### Computed shear modulus and volume per atom of crystals that contain scandium

Calculations with PET-OMat-S in UPET gave shear modulus and volume per atom for 15 crystals that contain scandium. The table collects the results. The column of mean atomic mass needs no calculation. The formula fixes it.

```
crystal       structure  shear modulus (GPa)  volume per atom (Å³)  mean atomic mass (u)
LuScBiP          P2_1/m                 22.6                  23.9                 115.0
ScPtSb     half-Heusler                 51.6                  21.7                 120.6
Sc2Al2Sn         P4/mbm                 24.9                  20.8                  52.5
LaScIr4           F-43m                 60.1                  18.2                 158.8
Sc2AlP3            Immm                 58.2                  18.1                  35.0
Lu3ScOs8           P3m1                 59.2                  17.4                 174.3
Sc4AlRu3          Im-3m                 57.9                  17.1                  63.8
ScMnCoMo           P4mm                 65.9                  14.4                  63.7
Y2ScInN4            R3m                 94.1                  13.5                  49.2
Sc2InBN4           P2/m                 47.5                  13.3                  33.9
YSc2N3           P2_1/m                132.5                  12.6                  36.8
Y3Sc4AlN8          Pmmm                124.8                  12.5                  36.6
Sc4In3N7             Cm                110.6                  12.2                  44.5
YSc4B2N7             Cm                 64.8                  12.1                  27.7
MgScB4             Immm                165.4                   9.8                  18.8
```

At 165.4 GPa, MgScB4 has the highest shear modulus in the table. At the other end stands LuScBiP, with 22.6 GPa. The shear modulus and the volume per atom tend to move in opposite directions in this table. One exception is LaScIr4. Its shear modulus of 60.1 GPa exceeds the 47.5 GPa of Sc2InBN4. Its volume per atom, 18.2 Å³, is nevertheless larger than the 13.3 Å³ of Sc2InBN4. Split the table by whether the crystals contain yttrium. The 4 that do have a mean shear modulus of 104.0 GPa. The others have a mean of 65.8 GPa.